For 10 crystals that contain phosphorus, the band gap, effective electron mass and effective hole mass given here were computed with AM05, using SIESTA. Structural relaxation was done separately, with r2SCAN, prior to the calculations reported here.

```
crystal            band gap (eV)  electron mass (mₑ)  hole mass (mₑ)
Sr2InPO6 (P4/mmm)            0.4               0.262           0.617
GaAlP2 (Pmc2_1)              1.4               0.309           0.347
Al4GaAsP4 (R3m)              1.4               0.329           0.315
AlGa4P5 (R3m)                1.6               0.348           0.228
AlGaIn3P5 (Imm2)             1.2               0.116           0.203
ZnGeP2 (I-42d)               1.2               0.351           0.192
Ga2InAsP2 (Cc)               1.0               0.068           0.157
GaIn2AsP2 (Cc)               0.6               0.047           0.119
GaIn5As2P4 (P1)              0.5               0.037           0.096
In3AsP2 (Cc)                 0.4               0.030           0.079
```

No crystal here exceeds ZnGeP2 in effective electron mass, and none falls below In3AsP2, whose value of 0.030 mₑ compares with 0.351 mₑ for ZnGeP2. On the whole, the band gap follows the effective electron mass. Where the effective electron mass is larger, the band gap is usually larger too.

Among the crystals that break the pattern are Sr2InPO6 and GaIn2AsP2, where a larger effective electron mass for Sr2InPO6 (0.262 mₑ against 0.047 mₑ) goes with a smaller band gap (0.4 eV against 0.6 eV). Another departure from the trend appears with ZnGeP2 and GaAlP2. Although the effective electron mass of ZnGeP2 is larger (0.351 mₑ compared with 0.309 mₑ for GaAlP2), its band gap (1.2 eV) is smaller than that of GaAlP2 (1.4 eV). Averaged over the 6 crystals that contain indium, the effective electron mass is 0.093 mₑ, against 0.334 mₑ for the rest.

Not all of the crystals listed here are necessarily accessible in practice, since calculations of this kind do not settle that question, and some exist only on paper.